## Crystals of four elements compared by density of states near the Fermi level and Fermi velocity

For 6 crystals of four elements, the density of states near the Fermi level and Fermi velocity were calculated in GPAW 26.7.0 at the PBEsol+SOC level and are listed below. Prior to the calculations, each structure was relaxed with LDA. Mean atomic mass in the table comes from the chemical formula, not from the calculations.

```
crystal  DOS within 0.2 eV of the Fermi level (states/eV per atom)  mean Fermi velocity (×10⁵ m/s)  mean atomic mass (u)
HfTaCN                                                        0.29                           7.857                    96
LiAlPBr                                                       0.29                           2.429                    36
LiAlPCl                                                       0.38                           2.373                    25
HfNbCN                                                        0.32                           6.961                    74
ZrHfCN                                                        0.24                           8.542                    74
HfVCN                                                         0.43                           4.188                    64
```

By and large, Fermi velocity increases along with mean atomic mass across these crystals. Against the tendency, HfTaCN shows a higher mean atomic mass than ZrHfCN (96 u vs. 74 u), while its Fermi velocity is lower (7.857 ×10⁵ m/s vs. 8.542 ×10⁵ m/s). Each step in HfVCN 4.188 ×10⁵ m/s, HfNbCN 6.961 ×10⁵ m/s, HfTaCN 7.857 ×10⁵ m/s swaps one element for a heavier member of the same group, and each step raises the Fermi velocity. At the top of the Fermi velocity range sits ZrHfCN with 8.542 ×10⁵ m/s. At the bottom is LiAlPCl with 2.373 ×10⁵ m/s.